8 crystals of space group Cc, density, lattice parameter c and mean nearest-neighbour distance. All values calculated with r2SCAN+rVV10 in the unnamed code.

| crystal | density (g/cm³) | c (Å) | mean nearest-neighbour distance (Å) |
|---|---|---|---|
| Mg2CdS3 | 3.06 | 6.997 | 2.455 |
| Si3Ge3N8 | 4.35 | 5.771 | 1.750 |
| Ga3AsP2 | 4.59 | 6.740 | 2.366 |
| Ga2InAsP2 | 4.81 | 6.884 | 2.405 |
| Ga2Te2S | 4.94 | 7.365 | 2.434 |
| GaIn2AsP2 | 4.96 | 7.066 | 2.439 |
| In3AsP2 | 5.06 | 7.285 | 2.561 |
| ZnSnAsP | 5.10 | 7.031 | 2.426 |

Mean nearest-neighbour distance ranges from 1.750 Å for Si3Ge3N8 to 2.561 Å for In3AsP2. Crystals with a larger mean nearest-neighbour distance mostly have a larger lattice parameter c as well. One exception: Mg2CdS3, with mean nearest-neighbour distance 2.455 Å, has a lattice parameter c of 6.997 Å, while Ga2Te2S, with mean nearest-neighbour distance 2.434 Å, has 7.365 Å. So Mg2CdS3 has the larger mean nearest-neighbour distance but its lattice parameter c is smaller.